Properties of crystals of three elements: Debye temperature and minimum optical phonon frequency

The table below lists the Debye temperature and minimum optical phonon frequency of 11 crystals of three elements, calculated with PET-OMat-S in UPET 0.3.1.

```
crystal          elastic Debye temperature (K)  min. optical phonon at Γ (cm⁻¹)
Ti3WSi8 (Amm2)                             536                            110.0
Co5Ag6Ir (P3m1)                            277                             19.0
Ta3NbSi2 (Fmm2)                            398                             94.0
InPdSn (P3m1)                              193                             67.4
Si4GeC5 (I-4)                             1005                            274.6
Al6Sb5P (Pmm2)                             301                             48.7
TiVW2 (P2/m)                               276                            121.3
Nb5CN4 (R-3m)                              540                             78.9
ZrGeN2 (P4/mmm)                            505                           -176.8
Pt2WMo5 (P-4m2)                            314                             80.9
Li2CuPb (F-43m)                            240                            117.1
```

The highest Debye temperature belongs to Si4GeC5 (1005 K), the lowest to InPdSn (193 K). No clear relation between the Debye temperature and the minimum optical phonon frequency is apparent in this table. The 3 crystals that contain silicon have a mean Debye temperature of 646 K, compared with 331 K for the rest. Imaginary phonon frequencies appear in the table with a negative sign. Their presence means that the structure, as given, is not stable.